Outward shift of the neighbours, maximum shift of a host atom and defect formation energy of point defects in crystals that contain antimony

Each row of the table is one of 15 point defects in crystals that contain antimony, and the columns give the outward shift of the neighbours, maximum shift of a host atom and defect formation energy. These numbers were not measured but calculated, with PBE in VASP.

```
crystal      crystal structure                                                                defect  mean outward shift of neighbours (Å)  max. shift of a host atom (Å)  defect formation energy (eV)
AlSb                  wurtzite  Sb vacancy, +1% biaxial strain in the (0001) plane, cell of 35 atoms                                −0.292                            0.7                          3.17
RuSb2                     Pnnm                                          Sb vacancy, cell of 23 atoms                                 0.080                            0.3                          3.01
Mg2CuAgSb2                 R3m                                   Sb-on-Ag antisite, cell of 24 atoms                                 0.162                            0.4                          2.06
GaIn3Sb2As2                R3m           As-on-In antisite (next to 3 As and 1 Sb), cell of 32 atoms                                −0.041                            0.1                          1.41
Ga2SbAs                  P-4m2                                   As-on-Ga antisite, cell of 32 atoms                                 0.102                            0.2                          1.40
BiSbTe3                      –    Sb-on-Te antisite (next to 2 Bi and 1 Sb), sheet, cell of 20 atoms                                −0.109                            0.1                          1.11
Ga4InSb5                   R3m                     Ga-on-Sb antisite (site 3 of 5), cell of 30 atoms                                −0.164                            0.2                          0.98
Sb4Te5Se                    Cm                     Te-on-Sb antisite (site 3 of 4), cell of 30 atoms                                 0.053                            0.4                          0.95
NiSbTe4                   P2/m                                   Sb-on-Ni antisite, cell of 24 atoms                                 0.355                            0.4                          0.81
LuNiSb            half-Heusler                                          Ni vacancy, cell of 23 atoms                                −0.038                            0.1                          0.78
Ga2In2SbAs3                 Cm                     Sb-on-As antisite (site 2 of 3), cell of 32 atoms                                 0.134                            0.1                          0.39
Al3GaSbAs2P               Amm2            Ga-on-Al antisite (next to 2 As and 2 P), cell of 32 atoms                                 0.014                            0.0                          0.36
InNi4Sb                  P-6m2                                   In-on-Sb antisite, cell of 36 atoms                                 0.031                            0.1                          0.21
Al2Ga2InSb5                R3m                     Ga-on-Al antisite (site 2 of 2), cell of 30 atoms                                −0.003                            0.0                          0.02
Sb4Te3Se3                   Pm                     Se-on-Te antisite (site 3 of 3), cell of 30 atoms                                −0.038                            0.1                         −0.15
```

The crystal with the highest defect formation energy is the Sb vacancy in AlSb (3.17 eV), and the one with the lowest defect formation energy is the Se-on-Te antisite in Sb4Te3Se3 (−0.15 eV). The defect formation energy and the maximum shift of a host atom tend to go together here. In most cases, a crystal whose defect formation energy is higher also has a maximum shift of a host atom that is larger, although there can be exceptions. The As-on-In antisite in GaIn3Sb2As2 does not follow this pattern. Its defect formation energy of 1.41 eV is higher than the 0.81 eV of the Sb-on-Ni antisite in NiSbTe4, yet its maximum shift of a host atom, 0.1 Å, is smaller than that of the Sb-on-Ni antisite in NiSbTe4 (0.4 Å). All defects in this section are neutral. Their energies refer to atoms being exchanged with the pure elements.